This report covers 11 crystals that contain hydrogen. Their volume per atom and formation energy were obtained from PBEsol calculations carried out in GPAW 26.7.0 and are given in the following table.

```
crystal	volume per atom (Å³)	formation energy (eV/atom)
ScTiH4 (R-3m)	7.79	-0.6632
BaSrPb2HF7 (Amm2)	17.26	-2.7249
AuHgH3 (cubic perovskite)	11.29	0.7989
MnH4Br2O2 (C2/m)	14.49	-1.0030
CaReH9 (P6_3/mmc)	7.93	-0.2815
KNaHCl (I-4m2)	23.08	-0.9993
Ga2PbH2 (P-3m1)	15.06	0.1906
Li6HS2I (C2)	18.05	-1.0344
Rb2K2AlGa3H16 (Fmmm)	12.08	-0.0615
Ca2HgH6 (I4/mmm)	10.96	-0.2427
CsTlH2 (R-3m)	21.34	0.1389
```

A comparison of formation energy and volume per atom across the table reveals no clear trend. Although the formation energy of MnH4Br2O2 (-1.0030 eV/atom) is close to that of KNaHCl (-0.9993 eV/atom), their volumes per atom differ markedly, at 14.49 Å³ and 23.08 Å³. Of the crystals in the table, KNaHCl has the largest volume per atom, at 23.08 Å³, and ScTiH4 the smallest, at 7.79 Å³.